I used SIESTA 5.4.2 with PBE+D3 to calculate the volume per atom, transverse speed of sound and density of the 6 crystals that contain germanium in this table.

| crystal | structure | volume per atom (Å³) | transverse speed of sound (km/s) | density (g/cm³) |
|---|---|---|---|---|
| Cs2GeF6 | Fm-3m | 20.5 | 1.13 | 4.1 |
| ZnCu2GeTe4 | I-42m | 27.4 | 1.93 | 5.9 |
| ZnCu2GeSe4 | I-42m | 22.1 | 2.05 | 5.4 |
| ZnGeAs2 | I-42d | 23.1 | 2.71 | 5.2 |
| CaMgGe | half-Heusler | 25.5 | 3.07 | 3.0 |
| GeO2 | P4_2/mnm | 9.9 | 4.23 | 5.9 |

I see no clear relation between transverse speed of sound and volume per atom in this table.